### Computed values for single layers: electron affinity and energy above the bulk

Here we have 7 single layers. For each one the table gives the electron affinity and energy above the bulk. These are calculated values, from r2SCAN+D3(BJ) runs in the unnamed plane-wave code.

| crystal | electron affinity (eV) | energy above the bulk (J/m²) |
|---|---|---|
| WMoO4 | 5.49 | 0.42 |
| Zr3Hf2S10 | 5.22 | 0.33 |
| ZrHfS4 | 5.21 | 0.33 |
| AgNO2 | 5.06 | 0.59 |
| ThTe3 | 4.74 | 0.30 |
| Bi4Sb2Te9 | 4.28 | 0.30 |
| SiTe2 | 3.63 | 0.26 |

There is a trend here. As the energy above the bulk goes up, the electron affinity tends to go up too. Expect some exceptions. Here is a case that breaks the rule. AgNO2 has an energy above the bulk of 0.59 J/m², Zr3Hf2S10 one of 0.33 J/m². So the energy above the bulk is higher for AgNO2. Its electron affinity is 5.06 eV, though, and that is smaller than 5.22 eV for Zr3Hf2S10. In this table, 3 crystals contain tellurium. Their mean electron affinity is 4.22 eV. The remaining crystals average 5.25 eV.